# Crystals that contain niobium: electronic permittivity, minimum optical phonon frequency and elastic constant C11

The table covers 9 crystals that contain niobium. Its columns give the electronic permittivity, minimum optical phonon frequency and elastic constant C11, computed with PBEsol in VASP.

| crystal | electronic relative permittivity | min. optical phonon at Γ (cm⁻¹) | C11 (GPa) |
|---|---|---|---|
| CsKNb2O6 (P4/mmm) | 7.1 | -277.2 | 339.8 |
| Rb2TaNbO6 (P4/mmm) | 6.3 | -223.8 | 414.7 |
| K3Ta2NbO9 (P4/mmm) | 5.9 | -167.6 | 443.3 |
| NbNO5 (P4/nmm) | 5.6 | -94.4 | 408.9 |
| Li3NbO8 (I-42m) | 3.2 | -57.9 | 149.3 |
| Rb3NbO8 (I-42m) | 2.8 | 33.0 | 75.5 |
| NbCu3S4 (P-43m) | 6.7 | 91.7 | 105.8 |
| NbRuBi (half-Heusler) | 25.0 | 163.0 | 253.5 |
| Li3NbO4 (I-42m) | 3.2 | 245.2 | 86.8 |

Crystals with a higher minimum optical phonon frequency tend to have a lower elastic constant C11. The rule is not strict. Compare K3Ta2NbO9 and CsKNb2O6. K3Ta2NbO9 has the higher minimum optical phonon frequency, -167.6 cm⁻¹ against -277.2 cm⁻¹. But its elastic constant C11, 443.3 GPa, is higher than the 339.8 GPa of CsKNb2O6.

Another counter-example is NbRuBi compared with Rb3NbO8. The higher minimum optical phonon frequency belongs to NbRuBi, with 163.0 cm⁻¹ against 33.0 cm⁻¹. Even so, NbRuBi has an elastic constant C11 of 253.5 GPa, which is higher than the 75.5 GPa of Rb3NbO8. Li3NbO4 has the highest minimum optical phonon frequency in the table, at 245.2 cm⁻¹. CsKNb2O6 has the lowest minimum optical phonon frequency, at -277.2 cm⁻¹.

Read the minus signs with care. A negative entry here is an imaginary frequency, and it tells us that the structure is unstable as it stands. Calculations like these do not tell us whether every crystal here can be made. Some exist only on paper.